# Calculated band gap and volume per atom for crystals of space group P-43m that contain oxygen

For 16 crystals of space group P-43m that contain oxygen, band gap and volume per atom were computed using PBEsol in VASP, and the results are collected below.

```
crystal   band gap (eV)  volume per atom (Å³)
Zr3GeO8             4.0                  10.7
Hf3SnO8             3.9                  10.9
K4SnO4              2.6                  19.0
K5Na3O4             1.7                  18.9
CsRb7O4             1.5                  25.7
TiGe3O8             1.2                   9.2
Zn4S3O              1.0                  17.2
MgCd3O4             0.4                  15.1
Cd4S3O              0.3                  22.4
La4MgP4O            0.1                  23.8
ZnCd3O4             0.0                  15.1
Y4ZnP4O             0.0                  20.0
Y4ZnAs4O            0.0                  21.5
TiNb3O8             0.0                  10.2
MgSc4P4O            0.0                  18.5
Y4MgP4O             0.0                  20.9
```

Plotted against each other, volume per atom and band gap show no clear pattern for these crystals.